# Computed density of states near the Fermi level and mean nearest-neighbour distance across films with (110) faces that contain tungsten

For 8 films with (110) faces that contain tungsten I computed the density of states near the Fermi level and mean nearest-neighbour distance with PBEsol in VASP, and the results are collected in the table below.

| crystal | crystal structure | film | DOS within 0.2 eV of the Fermi level (states/eV per atom) | mean nearest-neighbour distance (Å) |
|---|---|---|---|---|
| FeW3(110) | Fm-3m | 8.7 Å | 1.036 | 2.5915 |
| Nb2W3Si10(110) | – | 11 Å, Nb at the surface | 0.419 | 2.5791 |
| NiW(110) | P4/mmm | 5.6 Å | 1.064 | 2.5491 |
| TiW6(110) | C2/m | 4.3 Å | 1.063 | 2.4904 |
| WAs(110) | I4_1md | 7.1 Å | 0.600 | 2.4876 |
| Cr3Co5W2(110) | – | 9 Å, W at the surface | 1.174 | 2.4432 |
| CoWSi(110) | – | 8 Å, W at the surface | 0.939 | 2.3081 |
| WMoN(110) | I4_1md | 4.5 Å | 0.966 | 1.9713 |

In this table the density of states near the Fermi level and the mean nearest-neighbour distance show no clear relation to each other. Cr3Co5W2(110) has the highest density of states near the Fermi level in the table at 1.174 states/eV per atom, while Nb2W3Si10(110) has the lowest at 0.419 states/eV per atom.